The formation energy, density, mean nearest-neighbour distance and band gap of 8 crystals of space group P-3m1 that contain bismuth were computed with the unnamed code, using r2SCAN, and are shown in the following table.

| crystal | formation energy (eV/atom) | density (g/cm³) | mean nearest-neighbour distance (Å) | band gap (eV) |
|---|---|---|---|---|
| AgPtBi2 | −0.1446 | 12.2 | 2.852 | 0.0 |
| InBi2N3 | 0.6293 | 10.3 | 2.457 | 0.0 |
| Ni2SnBi | −0.0881 | 10.3 | 2.586 | 0.0 |
| LaLu2BiO6 | −3.0940 | 8.3 | 2.221 | 1.5 |
| La2Al3BiO9 | −3.1445 | 7.3 | 2.042 | 3.5 |
| LaGa2BiO6 | −2.1705 | 7.0 | 2.012 | 2.6 |
| LaAl2BiO6 | −2.6815 | 6.3 | 1.960 | 2.6 |
| LaSc2BiO6 | −3.0847 | 6.0 | 2.130 | 1.8 |

No crystal in the table exceeds the density of AgPtBi2, which is 12.2 g/cm³, and none falls below that of LaSc2BiO6, which is 6.0 g/cm³. There is a tendency for the mean nearest-neighbour distance to be larger when the density is higher. One exception is LaGa2BiO6. Its density is higher than that of LaSc2BiO6 (7.0 g/cm³ against 6.0 g/cm³), and still its mean nearest-neighbour distance, at 2.012 Å, is smaller than that of LaSc2BiO6, at 2.130 Å. Averaged over the 5 crystals that contain lanthanum, the density is 7.0 g/cm³. The remaining crystals give a mean of 10.9 g/cm³.